I ran PET-OMat-S calculations in UPET 0.3.1 for 11 films that contain rhenium, and the table gives the surface energy and mean nearest-neighbour distance that came out of them.

```
crystal,crystal structure,film,surface energy (J/m²),mean nearest-neighbour distance (Å)
Re2N(10-10),P6_3/mmc,4.9 Å,1.81,2.092
Re2SiGe(100),P2_1,14.6 Å,1.75,2.463
Fe3Re(10-10),P6_3/mmc,8.7 Å,3.07,2.466
ReMoTe2S2(110),Imm2,15.0 Å,0.55,2.487
Ni4ReMo(100),C2/m,15.3 Å,2.43,2.522
Re2Si(101),I4/mmm,11.1 Å,3.11,2.527
NbReSi4(100),C2/m,11.9 Å,1.80,2.555
NiRe3(0001),P6_3/mmc,8.7 Å,2.77,2.600
Ti2RuRe(110),Heusler,8.8 Å,2.64,2.620
Re2W5(110),C2/m,8.6 Å,3.20,2.626
MnAl2ReSn2(001),P-4m2,12.2 Å,0.73,2.665
```

The highest surface energy in the table belongs to Re2W5(110), at 3.20 J/m², and the lowest to ReMoTe2S2(110), at 0.55 J/m². If I sort the crystals by surface energy, the mean nearest-neighbour distances show no clear pattern along the list. A similar surface energy does not guarantee a similar mean nearest-neighbour distance. Re2N(10-10) has 1.81 J/m² and NbReSi4(100) has 1.80 J/m², but their mean nearest-neighbour distances are 2.092 Å and 2.555 Å.